Table 1 gives calculated values of densities of states near the Fermi level for 9 crystals that contain sulfur. The calculations used HSE06 and were run in VASP. The geometries used here come from an earlier relaxation with r2SCAN. Mean atomic masses are fixed by the composition. They do not depend on the calculations.

| crystal | structure | mean atomic mass (u) | DOS within 0.2 eV of the Fermi level (states/eV per atom) |
|---|---|---|---|
| Cu2HgSbS4 | I-42m | 72.2 | 0.34 |
| Be2PbS3 | P-3m1 | 53.6 | 0.04 |
| Cd4PbSe2S3 | I4mm | 91.1 | 0.05 |
| Pt2SeS | P4/mmm | 125.3 | 0.36 |
| Ag3SCl2 | Immm | 71.1 | 0.25 |
| NbS | NiAs type | 62.5 | 0.51 |
| Au3BiS4 | C2/m | 116.0 | 0.09 |
| Hg4PbSe2S3 | I4mm | 126.4 | 0.16 |
| Zn4PbSe2S3 | I4mm | 72.3 | 0.06 |

At 0.51 states/eV per atom, the density of states near the Fermi level of NbS is the highest in the set. At 0.04 states/eV per atom, that of Be2PbS3 is the lowest. The density of states near the Fermi level and the mean atomic mass do not appear to be related in any clear way in these data. In the series Zn4PbSe2S3 0.06 states/eV per atom, Cd4PbSe2S3 0.05 states/eV per atom, Hg4PbSe2S3 0.16 states/eV per atom, one element moves down a group while the rest stays fixed. The density of states near the Fermi level does not change in one direction along it. The calculations do not establish that all of these crystals can be made. Several exist only as theoretical structures.